## Crystals of space group I4_1/a compared by band gap, lattice parameter a and formation energy

All values in the table are calculated. They cover the band gap, lattice parameter a and formation energy of 12 crystals of space group I4_1/a and come from WC runs in SIESTA.

| crystal | band gap (eV) | a (Å) | formation energy (eV/atom) |
|---|---|---|---|
| AgS4I | 0.00 | 6.035 | 0.177 |
| AgS4Br | 0.00 | 5.912 | 0.186 |
| Li4AsH | 0.87 | 5.346 | -0.560 |
| SbAsO4 | 1.80 | 5.073 | -1.104 |
| Li4HN | 1.88 | 4.860 | -0.527 |
| TiSnO4 | 1.88 | 4.946 | -2.303 |
| BiAsO4 | 2.52 | 5.135 | -1.215 |
| WPbO4 | 3.08 | 5.476 | -1.966 |
| ZrTiO4 | 3.10 | 4.958 | -3.399 |
| BaMoO4 | 3.86 | 5.556 | -2.751 |
| LiLuF4 | 7.37 | 5.142 | -3.835 |
| LiYF4 | 7.95 | 5.186 | -3.911 |

Of these crystals, AgS4Br has the highest formation energy, at 0.186 eV/atom, whilst LiYF4 has the lowest formation energy, at -3.911 eV/atom. Crystals with a larger band gap tend to have a lower formation energy. The tendency does not hold for Li4HN against SbAsO4: the band gap is larger for Li4HN (1.88 eV against 1.80 eV), whereas its formation energy is higher (-0.527 eV/atom against -1.104 eV/atom).